Worked example on films that contain chlorine: minimum direct gap, electron affinity and mean nearest-neighbour distance

In the table, 7 films that contain chlorine appear with their minimum direct gap, electron affinity and mean nearest-neighbour distance. Each value was calculated with PBE in SIESTA.

| crystal | crystal structure | film | minimum direct gap (eV) | electron affinity (eV) | mean nearest-neighbour distance (Å) |
|---|---|---|---|---|---|
| InCl(001) | – | 9 Å, In at the surface | 2.03 | 3.2 | 2.871 |
| CsCl(001) | rock salt | 7.1 Å | 5.18 | 0.4 | 3.437 |
| InAuCl2(001) | – | 9 Å, Au at the surface | 2.87 | 3.8 | 2.471 |
| SrCl2(110) | fluorite | 22.0 Å | 4.86 | 1.1 | 3.008 |
| Cd2PCl(11-20) | P3m1 | 6.4 Å | 1.30 | 3.9 | 2.527 |
| Na2BrCl(10-10) | R-3m | 10.8 Å | 3.00 | 2.0 | 2.748 |
| InAgCl2(001) | – | 9 Å, Ag at the surface | 2.22 | 3.9 | 2.690 |

The table showed a tendency for the mean nearest-neighbour distance to be smaller in crystals whose electron affinity was larger. Comparing InAgCl2(001) with InAuCl2(001) gave a counterexample. The electron affinity of InAgCl2(001), 3.9 eV, was larger than that of InAuCl2(001), 3.8 eV, whereas its mean nearest-neighbour distance, 2.690 Å, was larger than the 2.471 Å found for InAuCl2(001). At one end of the range stood CsCl(001), with a mean nearest-neighbour distance of 3.437 Å, the largest mean nearest-neighbour distance in the table. At the other end stood InAuCl2(001), with 2.471 Å.